Net spin moments per atom across crystals of space group R-3m, computed values

The values in the table are computed ones: the net spin moments per atom of 7 crystals of space group R-3m, from LDA runs in FLEUR. The crystal structures were relaxed beforehand with PBE+D3(BJ), a different method from the one used for these values. The mean atomic mass in the table is not a result of the calculations but follows directly from the formula.

| crystal | mean atomic mass (u) | net moment per atom (μB) |
|---|---|---|
| MnBi2Te4 | 140 | 0.71 |
| MnBi2Te2Se2 | 127 | 0.71 |
| NiBr2 | 73 | 0.67 |
| NiCl2 | 43 | 0.67 |
| FeNiO4 | 30 | 0.33 |
| CoNiO4 | 30 | 0.12 |
| CuCl2 | 45 | 0.00 |

There is a tendency in the table: a larger net spin moment per atom mostly comes with a higher mean atomic mass. The tendency does not hold for FeNiO4 and CuCl2. The net spin moment per atom of FeNiO4 is larger, 0.33 μB compared with 0.00 μB, but its mean atomic mass, 30 u, is lower than that of CuCl2, 45 u.